For 7 films with (010) faces that contain oxygen, ionisation energy, surface energy, electron affinity and minimum direct gap were calculated with VASP at the r2SCAN level, and the results are collected below.

\begin{tabular}{lrrrrrr}
\hline
crystal & crystal structure & film & ionisation energy (eV) & surface energy (J/m²) & electron affinity (eV) & minimum direct gap (eV) \\
\hline
TaVO5(010) & P2\_1/m & 7.4 Å & 6.9 & 0.64 & 4.99 & 2.021 \\
ScTaO4(010) & P2/c & 11.3 Å & 7.3 & 1.06 & 2.79 & 4.534 \\
MgSc2GeO6(010) & P2\_1/c & 5.3 Å & 6.6 & 1.50 & 2.68 & 3.904 \\
Na2HfZnO4(010) & C2/m & 7.8 Å & 4.2 & 1.71 & 2.18 & 2.210 \\
Mg5ZnO6(010) & Cmmm & 19.0 Å & 4.4 & 1.08 & 1.41 & 4.188 \\
CaAl2O4(010) & P2\_1/m & 9.4 Å & 5.6 & 1.11 & 0.97 & 4.636 \\
ScOF(010) & P2\_1/c & 10.2 Å & 3.9 & 2.22 & 0.81 & 3.092 \\
\hline
\end{tabular}

Crystals with a higher ionisation energy mostly have a lower surface energy, though not in every case. For MgSc2GeO6(010) and Mg5ZnO6(010), things go the other way: MgSc2GeO6(010) leads in ionisation energy with 6.6 eV against 4.4 eV, but its surface energy is higher, at 1.50 J/m² compared with 1.08 J/m².